## Zinc vacancies: outward shift of the neighbours, maximum gap near the Fermi level and maximum shift of a host atom

This table contains outward shift of the neighbours, maximum gap near the Fermi level and maximum shift of a host atom of 6 zinc vacancies. The values come from r2SCAN+D3(BJ) calculations run in the unnamed plane-wave code.

\begin{tabular}{lrrrrr}
\hline
crystal & crystal structure & defect & mean outward shift of neighbours (Å) & max. gap near the Fermi level (eV) & max. shift of a host atom (Å) \\
\hline
Zn2CdO3 & P3m1 & Zn vacancy (site 3 of 4), cell of 47 atoms & 0.154 & 0.376 & 0.16 \\
Zn4SeS3 & Amm2 & Zn vacancy (next to 2 S and 2 Se), cell of 47 atoms & -0.155 & 2.333 & 0.24 \\
ScZnInO4 & R3m & Zn vacancy, cell of 48 atoms & 0.297 & 2.347 & 0.39 \\
ZnCdSn2As4 & I-4 & Zn vacancy, cell of 39 atoms & -0.254 & 0.274 & 0.26 \\
MgZnO2 & P3m1 & Zn vacancy, +2\% biaxial strain in the (0001) plane, cell of 35 atoms & 0.229 & 2.447 & 0.45 \\
Zn2SiGeAs4 & I-4 & Zn vacancy (site 1 of 2), cell of 39 atoms & -0.242 & 1.031 & 0.25 \\
\hline
\end{tabular}

The largest maximum gap near the Fermi level in the table belongs to the Zn vacancy in MgZnO2 (2.447 eV), the smallest to the Zn vacancy in ZnCdSn2As4 (0.274 eV). Outward shift of the neighbours and maximum gap near the Fermi level tend to move together here. Crystals with a larger outward shift of the neighbours mostly show a larger maximum gap near the Fermi level. The Zn vacancy in Zn2CdO3 and the Zn vacancy in Zn4SeS3 do not follow this tendency. The Zn vacancy in Zn2CdO3 has the larger outward shift of the neighbours (0.154 Å against -0.155 Å), but its maximum gap near the Fermi level is smaller (0.376 eV against 2.333 eV).